The maximum atomic spin moment and maximum shift of a host atom of point defects in crystals that contain sodium

For 20 point defects in crystals that contain sodium, we calculated the maximum atomic spin moment and maximum shift of a host atom with PBEsol, using VASP, and gathered the results in the table.

```
crystal      crystal structure                                       defect  max. spin moment of an atom (μB)  max. shift of a host atom (Å)
NaH2N                     Fddd             N interstitial, cell of 33 atoms                              0.32                          0.980
K4Na4AsPCl2                 Pm             P interstitial, cell of 25 atoms                              0.17                          0.946
Na3TaS4                  P-43m                 Ta vacancy, cell of 31 atoms                              0.70                          0.520
NaSbO3                     R-3                 Sb vacancy, cell of 39 atoms                              0.58                          0.398
Na3CuO2                   Ibam  Na vacancy (11-fold site), cell of 23 atoms                              0.27                          0.398
Na3BN2                  P2_1/c             N interstitial, cell of 25 atoms                              0.33                          0.396
NaHS                    P2_1/m             H interstitial, cell of 37 atoms                              0.23                          0.386
Na2TaNbO6                  R-3          Na-on-Nb antisite, cell of 40 atoms                              0.37                          0.359
Na2CdCl4                  Pbam            Cl interstitial, cell of 29 atoms                              0.36                          0.280
Na3SbO3                  I-43m                 Sb vacancy, cell of 27 atoms                              0.58                          0.264
NaAuF4                  I4/mcm                  F vacancy, cell of 23 atoms                              0.52                          0.210
NaH                  rock salt                 Na vacancy, cell of 31 atoms                              0.04                          0.166
NaNbO3                     R-3                 Na vacancy, cell of 39 atoms                              0.09                          0.161
NaLiNb2O6                   R3                 Li vacancy, cell of 39 atoms                              0.07                          0.154
NaTi2BiO6                   R3                 Na vacancy, cell of 39 atoms                              0.15                          0.133
Na2SO4                    Cmcm   Na vacancy (4-fold site), cell of 27 atoms                              0.07                          0.123
NaInO2                    R-3m                 Na vacancy, cell of 27 atoms                              0.08                          0.080
NaBr                 rock salt                 Br vacancy, cell of 31 atoms                              0.01                          0.019
NaBiF6                   Fm-3m                 Na vacancy, cell of 31 atoms                              0.09                          0.011
NaCl                 rock salt                 Cl vacancy, cell of 31 atoms                              0.01                          0.005
```

The maximum shift of a host atom generally follows the maximum atomic spin moment. Crystals with a larger maximum atomic spin moment mostly show a larger maximum shift of a host atom, even if not all of them do. Not every crystal fits. The Sb vacancy in Na3SbO3 has a maximum atomic spin moment of 0.58 μB and the P interstitial in K4Na4AsPCl2 one of 0.17 μB, so the maximum atomic spin moment of the Sb vacancy in Na3SbO3 is larger. Yet the maximum shift of a host atom of the Sb vacancy in Na3SbO3 is smaller: 0.264 Å against 0.946 Å. Averaged over the 3 crystals that contain hydrogen, the maximum shift of a host atom is 0.511 Å. Averaged over all the others, it is 0.262 Å. Of all the crystals here, the N interstitial in NaH2N has the largest maximum shift of a host atom (0.980 Å) and the Cl vacancy in NaCl the smallest (0.005 Å).